Calculated work function and density of states near the Fermi level of films that contain sulfur

The table lists the work function and density of states near the Fermi level of 11 films that contain sulfur. All values were calculated with PBEsol in GPAW.

| crystal | crystal structure | film | work function (eV) | DOS within 0.2 eV of the Fermi level (states/eV per atom) |
|---|---|---|---|---|
| Ti2S2O(11-20) | P-6m2 | 10.0 Å | 4.53 | 0.32 |
| Ag3SO3(010) | – | 9 Å, S at the surface | 5.75 | 0.41 |
| LuS(001) | – | 11 Å, Lu at the surface | 2.55 | 0.49 |
| Ir2SO3(100) | – | 9 Å, S at the surface | 5.38 | 0.49 |
| Pd3Te4S2(10-10) | – | 10 Å, S at the surface | 5.48 | 0.54 |
| MnS(001) | rock salt | 12.4 Å | 4.04 | 0.61 |
| LuScS2(001) | – | 11 Å, Sc at the surface | 2.88 | 0.61 |
| HfTiV2S4(010) | – | 12 Å, Hf at the surface | 3.61 | 0.68 |
| NbS2(110) | rutile | 8.5 Å | 5.24 | 0.69 |
| V2SbTeS(010) | P2_1/m | 9.9 Å | 4.54 | 0.69 |
| TlNi2S2(100) | I4/mmm | 7.4 Å | 4.64 | 0.97 |

There is no clear link between the work function and the density of states near the Fermi level in this set.